The table summarizes the electron affinity and minimum direct gap computed for 12 films with (11-20) faces, using the PBEsol method as implemented in Quantum ESPRESSO.

```
crystal	crystal structure	film	electron affinity (eV)	minimum direct gap (eV)
Al2Ga4SbAsP4(11-20)	–	8 Å, As at the surface	4.3	1.193
BN(11-20)	wurtzite	8.9 Å	2.9	4.199
CdSiN2(11-20)	R3m	4.7 Å	4.7	0.949
Cd2Hg2Te3Se(11-20)	P3m1	6.8 Å	4.1	1.312
GaN(11-20)	R-3m	9.4 Å	3.8	0.555
MgTiBi2O6(11-20)	R-3	8.5 Å	3.9	1.889
MgSiN2(11-20)	R3m	7.7 Å	3.3	1.551
MgZnCd3Te5(11-20)	R3m	6.8 Å	3.6	1.697
ScAlN2(11-20)	–	8 Å, Al at the surface	3.1	0.841
BaSrNF(11-20)	R3m	3.8 Å	1.5	0.571
CsBiF6(11-20)	R-3	8.0 Å	6.4	3.284
Al4InAs3P2(11-20)	R3m	4.0 Å	3.8	2.037
```

With 4.199 eV, the minimum direct gap of BN(11-20) is the largest in the set. The smallest minimum direct gap, 0.555 eV, is calculated for GaN(11-20). A clear connection between minimum direct gap and electron affinity cannot be established from these data.